### Density of states near the Fermi level, density and volume per atom across a set of crystals that contain nickel

This table collects calculated values for 9 crystals that contain nickel. The properties shown are density of states near the Fermi level, density and volume per atom, and every value comes from vdW-DF-cx calculations in SIESTA 5.4.2.

| crystal | DOS within 0.2 eV of the Fermi level (states/eV per atom) | density (g/cm³) | volume per atom (Å³) |
|---|---|---|---|
| NbNi3 (Pmmn) | 0.66 | 9.305 | 12.00 |
| NiPdGe2 (P2_1/m) | 0.35 | 8.627 | 14.94 |
| Zn3Ni3Sn2 (Pmm2) | 0.43 | 8.677 | 14.58 |
| NiPtGe2 (P2_1/m) | 0.38 | 10.965 | 15.11 |
| Al4Ni3 (C2/m) | 0.50 | 4.738 | 14.22 |
| Al3NiRhIr (P3m1) | 0.54 | 9.203 | 13.07 |
| NiPtMo2 (Pmmm) | 0.84 | 13.224 | 13.99 |
| NiPtGe2 (Pmc2_1) | 0.30 | 11.042 | 15.00 |
| YNi2Si2 (I4/mmm) | 0.62 | 5.913 | 14.74 |

The crystal with the largest volume per atom is NiPtGe2 (P2_1/m) (15.11 Å³), and the one with the smallest volume per atom is NbNi3 (12.00 Å³). Comparing any two crystals in the table, the one with the higher density of states near the Fermi level will usually have the smaller volume per atom. This is a general pattern rather than a rule without exceptions. YNi2Si2 does not follow this pattern. Its density of states near the Fermi level of 0.62 states/eV per atom is higher than the 0.50 states/eV per atom of Al4Ni3, yet its volume per atom, 14.74 Å³, is larger than that of Al4Ni3 (14.22 Å³).